Below you will find minimum direct gap and mean nearest-neighbour distance of 11 crystals that contain copper. The numbers come from PBEsol calculations run in Quantum ESPRESSO.

<table>
<tr><th>crystal</th><th>structure</th><th>minimum direct gap (eV)</th><th>mean nearest-neighbour distance (Å)</th></tr>
<tr><td>NaLi2CuO2</td><td>I4mm</td><td>2.8</td><td>1.927</td></tr>
<tr><td>Al2CuAgCl8</td><td>P-4</td><td>2.5</td><td>2.200</td></tr>
<tr><td>LaCuNCl</td><td>R3m</td><td>2.1</td><td>2.023</td></tr>
<tr><td>CuCl</td><td>rock salt</td><td>1.8</td><td>2.497</td></tr>
<tr><td>AlCuS2</td><td>I-42d</td><td>1.7</td><td>2.268</td></tr>
<tr><td>NbCu3Te4</td><td>P-43m</td><td>1.3</td><td>2.592</td></tr>
<tr><td>CaCu2GeSe2S2</td><td>C2</td><td>1.0</td><td>2.336</td></tr>
<tr><td>Cu3TeS3Cl</td><td>R3m</td><td>0.8</td><td>2.289</td></tr>
<tr><td>Sc4Cu2AsPSe4</td><td>C222</td><td>0.5</td><td>2.480</td></tr>
<tr><td>TlCuO</td><td>Cmcm</td><td>0.2</td><td>2.154</td></tr>
<tr><td>InCuF4</td><td>C2/m</td><td>0.2</td><td>2.026</td></tr>
</table>

For mean nearest-neighbour distance, the range runs from 1.927 Å for NaLi2CuO2 up to 2.592 Å for NbCu3Te4. There is no obvious pattern connecting minimum direct gap with mean nearest-neighbour distance in the table.